Minimum direct gaps of crystals of three elements

These are calculated values, not measured ones: minimum direct gaps for 15 crystals of three elements, computed with GLLB-SC using GPAW 26.7.0. These runs start from structures that had already been relaxed with PBE. Unlike the other columns, the mean atomic mass comes from the formula, not from the calculations.

| crystal | mean atomic mass (u) | minimum direct gap (eV) |
|---|---|---|
| TaCu3Te4 (P-43m) | 110 | 2.28 |
| ZrSi3O8 (C2/m) | 25 | 6.05 |
| Cd2HgS3 (P6_3mc) | 87 | 1.22 |
| GeSiC2 (P6_3mc) | 31 | 4.32 |
| ZrHfO4 (P2_1/m) | 56 | 7.42 |
| TiCu4S4 (I-42m) | 48 | 2.83 |
| MgHgS2 (R3m) | 72 | 1.76 |
| Si7SnC8 (Cm) | 26 | 2.91 |
| NbCuO3 (R-3c) | 41 | 1.93 |
| NbAlO4 (Imm2) | 31 | 6.33 |
| GePbBr4 (C2/m) | 100 | 4.26 |
| MgZn5O6 (P31m) | 37 | 2.90 |
| Pb2SeS (Pmm2) | 131 | 1.16 |
| BeSO4 (I-4) | 18 | 11.39 |
| NaBiO2 (P6_3/mmc) | 66 | 3.35 |

There is a tendency for the minimum direct gap to be smaller where the mean atomic mass is higher. The trend breaks for ZrHfO4 and Si7SnC8. Although ZrHfO4 has the higher mean atomic mass of the two (56 u and 26 u), its minimum direct gap is larger, at 7.42 eV against 2.91 eV. The extremes of the minimum direct gap are BeSO4 at 11.39 eV and Pb2SeS at 1.16 eV. Of these crystals, 7 contain oxygen. Their mean minimum direct gap is 5.62 eV, while the others have a mean of 2.59 eV.